### Electron affinity and band gap for a set of films that contain nitrogen

In this table, 11 films that contain nitrogen appear with their electron affinity and band gap. None of the numbers were measured. All were calculated with PBE0@PBE in GPAW. All structures were first relaxed with PBEsol, and these relaxed structures were used here.

```
crystal              crystal structure                     film  electron affinity (eV)  band gap (eV)
GaAl3N4(100)                    Pmn2_1                    7.8 Å                    2.53          4.463
In2AsN(110)                          –    9 Å, N at the surface                    4.92          0.657
Ga5In3Sb2N10(11-20)                  –   8 Å, Sb at the surface                    3.07          2.952
Si2N2O(110)                     Cmc2_1                    4.7 Å                    2.53          5.603
TaNO(001)                       P2_1/c                    5.1 Å                    4.08          3.952
Ga5In2N7(110)                        –  11 Å, In at the surface                    3.93          1.916
YIn2N3(010)                       Immm                    4.8 Å                    2.94          2.026
Ga2BN3(10-10)                        –    8 Å, B at the surface                    3.12          4.029
GaInN2(010)                         Cm                    8.4 Å                    4.15          2.414
AlIn2N3(110)                         –  11 Å, Al at the surface                    4.66          1.797
RbAsC2N2(100)                        –   9 Å, As at the surface                    1.59          3.886
```

Sorting by electron affinity brings out a trend: the band gap is mostly smaller where the electron affinity is larger, even if not in every case. One exception is TaNO(001): its electron affinity is larger than that of YIn2N3(010) (4.08 eV against 2.94 eV), yet its band gap is larger, at 3.952 eV against 2.026 eV. The largest electron affinity in the table belongs to In2AsN(110), at 4.92 eV, and the smallest to RbAsC2N2(100), at 1.59 eV.